Calculated maximum zone-centre phonon frequency without LO shift, shear modulus, minimum optical phonon frequency and bulk modulus: crystals that contain manganese

For 12 crystals that contain manganese, we calculated the maximum zone-centre phonon frequency without LO shift, shear modulus, minimum optical phonon frequency and bulk modulus with PET-OMat-S, using UPET. The results are collected in the table.

| crystal | max. phonon at Γ, no LO shift (cm⁻¹) | shear modulus (GPa) | min. optical phonon at Γ (cm⁻¹) | bulk modulus (GPa) |
|---|---|---|---|---|
| MnZn2NiTe4 (Pmm2) | 203.08 | 11 | 37 | 45.1 |
| MnFeCoPd (P4mm) | 252.30 | 51 | 128 | 159.4 |
| Mn2Ni5Pt (Pmmm) | 272.57 | 92 | 121 | 174.5 |
| MnAl2Ag (P4/mmm) | 304.90 | 58 | 76 | 109.5 |
| Mn2CrCo (Pmm2) | 308.75 | 99 | 140 | 227.9 |
| CaZrMn4Si4 (C2/m) | 428.78 | 70 | 126 | 129.7 |
| MnReS4 (P2/m) | 442.77 | 102 | 155 | 95.5 |
| Sr2MnPtO6 (P4/mmm) | 637.24 | 55 | -259 | 126.0 |
| MnZnNiO4 (Imma) | 640.36 | 68 | 139 | 154.5 |
| ZrMnO3 (R3c) | 709.53 | 65 | 133 | 159.5 |
| Mn6Ga2CN (P4/mmm) | 710.63 | 77 | 113 | 156.7 |
| MnCoB2 (Pmn2_1) | 728.32 | 149 | 201 | 274.8 |

The highest minimum optical phonon frequency in the table belongs to MnCoB2 and the lowest minimum optical phonon frequency to Sr2MnPtO6. On the whole, the shear modulus rises with the minimum optical phonon frequency: where the minimum optical phonon frequency is higher, the shear modulus is mostly higher too. One exception is MnFeCoPd, whose minimum optical phonon frequency of 128 cm⁻¹ is higher than the 113 cm⁻¹ of Mn6Ga2CN, whilst its shear modulus, 51 GPa, is lower than 77 GPa. If you split the table into the 3 crystals that contain oxygen and the rest, the mean minimum optical phonon frequency is 4 cm⁻¹ for the first group and 122 cm⁻¹ for the second. In the phonon table, a negative frequency stands for an imaginary one. An imaginary frequency means that the structure is not stable in this form.